# Density and mean nearest-neighbour distance across crystals of space group Pmn2_1

The numbers below are calculated, not measured: density and mean nearest-neighbour distance for 11 crystals of space group Pmn2_1, obtained with MACE-MPA-0 in MACE 0.3.16. Keep in mind that the mean atomic mass comes from the formula, not from the calculations.

```
crystal     density (g/cm³)  mean atomic mass (u)  mean nearest-neighbour distance (Å)
PtRuRe2Si2           14.535                120.79                                 2.37
HfIr2MoSi2           13.250                119.17                                 2.49
InCuSe2               5.456                 84.08                                 2.48
CdCu2SiSe4            5.214                 72.93                                 2.40
Os2B3C               13.178                 70.82                                 1.85
TiNb2MnP2             6.872                 58.43                                 2.46
GaInN2                6.428                 53.14                                 2.01
MnCoSeC               6.894                 51.21                                 2.02
TaCrO4                6.744                 49.49                                 1.94
HfSiO4                7.329                 45.10                                 1.87
SnSiO4                5.705                 35.13                                 1.88
```

Looking down the columns, crystals with a larger mean nearest-neighbour distance usually also show a higher mean atomic mass. Compare MnCoSeC with Os2B3C. Although MnCoSeC has the larger mean nearest-neighbour distance, 2.02 Å against 1.85 Å, its mean atomic mass of 51.21 u is lower than that of Os2B3C, 70.82 u. In this set, HfIr2MoSi2 has the largest mean nearest-neighbour distance, 2.49 Å, and Os2B3C the smallest, 1.85 Å.

Not every crystal in this list can necessarily be made. Calculations of this kind cannot show that, and some of the entries exist only on paper.